# Results for gallium vacancies: defect formation energy and outward shift of the neighbours

For 16 gallium vacancies, the defect formation energy and outward shift of the neighbours were computed at the MACE-MPA-0 level in MACE and are listed here.

| crystal | crystal structure | defect | defect formation energy (eV) | mean outward shift of neighbours (Å) |
|---|---|---|---|---|
| AlGa2InO6 | R3 | Ga vacancy (site 1 of 2), cell of 39 atoms | 7.74 | 0.16 |
| GaAl3N4 | P-42m | Ga vacancy, −3% biaxial strain in the (001) plane, cell of 31 atoms | 6.84 | 0.13 |
| AlGa3InN5 | Cm | Ga vacancy (site 3 of 3), cell of 29 atoms | 6.59 | 0.21 |
| GaAlN2 | P3m1 | Ga vacancy (site 3 of 3), cell of 47 atoms | 6.33 | 0.14 |
| Al3Ga2InN6 | P3m1 | Ga vacancy (site 1 of 2), cell of 35 atoms | 6.17 | 0.22 |
| GaInS3 | R3c | Ga vacancy, cell of 29 atoms | 3.43 | 0.04 |
| AlGa2AsP2 | Imm2 | Ga vacancy (next to 4 P), cell of 29 atoms | 3.16 | −0.11 |
| GaAlP2 | P3m1 | Ga vacancy (site 2 of 2), cell of 31 atoms | 3.12 | −0.15 |
| Hf5Ga3 | P6_3/mcm | Ga vacancy, cell of 31 atoms | 2.99 | −0.02 |
| Ga2AsP | R3m | Ga vacancy (next to 1 As and 3 P), cell of 31 atoms | 2.79 | −0.18 |
| Ga4As3P | Cm | Ga vacancy (site 2 of 4), cell of 31 atoms | 2.79 | −0.22 |
| Ga3AsP2 | Imm2 | Ga vacancy (next to 1 As and 3 P), cell of 29 atoms | 2.68 | −0.16 |
| Ga2SbAs | P-4m2 | Ga vacancy, cell of 31 atoms | 1.42 | −0.28 |
| Ga3Sb2As | Imm2 | Ga vacancy (next to 1 As and 3 Sb), cell of 29 atoms | 1.37 | −0.29 |
| AlGaSbP | R3m | Ga vacancy, cell of 27 atoms | 1.23 | −0.32 |
| GaAs | NiAs type | Ga vacancy, cell of 35 atoms | 1.11 | 0.02 |

The defect formation energy was highest for the Ga vacancy in AlGa2InO6 (7.74 eV) and lowest for the Ga vacancy in GaAs (1.11 eV). Crystals with a larger outward shift of the neighbours mostly had a higher defect formation energy as well, though not in every case. Comparing the Ga vacancy in GaAs with the Ga vacancy in Ga4As3P gave an exception. The Ga vacancy in GaAs had a larger outward shift of the neighbours, 0.02 Å against −0.22 Å, and still a defect formation energy that was lower, 1.11 eV against 2.79 eV. Averaged over the 4 crystals that contain nitrogen, the defect formation energy was 6.48 eV. For the remaining crystals the mean was 2.82 eV. Defect energies are for neutral defects, with atoms exchanged with the pure elements.